Listed are 18 crystals that contain bromine with their mean nearest-neighbour distance and band gap, as calculated in the unnamed plane-wave code with r2SCAN. It remains open from these calculations whether all the crystals can be made. Several are only hypothetical.

| crystal | structure | mean nearest-neighbour distance (Å) | band gap (eV) |
|---|---|---|---|
| AgBr | wurtzite | 2.70 | 1.6 |
| Ni2AsBr | P-6m2 | 2.47 | 0.0 |
| CsSrBr3 | Pnma | 3.15 | 5.1 |
| K2Br3 | R-3c | 3.23 | 0.0 |
| Na2Br3 | R-3c | 2.93 | 0.0 |
| YBi2BrO4 | P4/mmm | 2.41 | 1.8 |
| Ag2SeBr6 | Fm-3m | 2.77 | 1.5 |
| Cs2ScInBr6 | Fm-3m | 2.99 | 2.4 |
| Pb5Br8Cl2 | P4/n | 3.06 | 3.0 |
| CsIBr2 | R-3m | 2.99 | 2.2 |
| Hg2PBr | R-3m | 2.80 | 0.0 |
| K2Li2AsBr | R3m | 2.89 | 0.7 |
| Na2OsBr6 | Fm-3m | 2.73 | 0.0 |
| Cs2AuPBr6 | P4/mmm | 2.84 | 0.0 |
| Ca2BrCl3 | P-6m2 | 2.69 | 4.6 |
| K2SiI5Br | I4mm | 2.89 | 0.5 |
| Cs2SnBr6 | Fm-3m | 2.91 | 1.8 |
| PaBr4 | I4_1/amd | 2.84 | 0.6 |

No clear relation between band gap and mean nearest-neighbour distance was found in this table.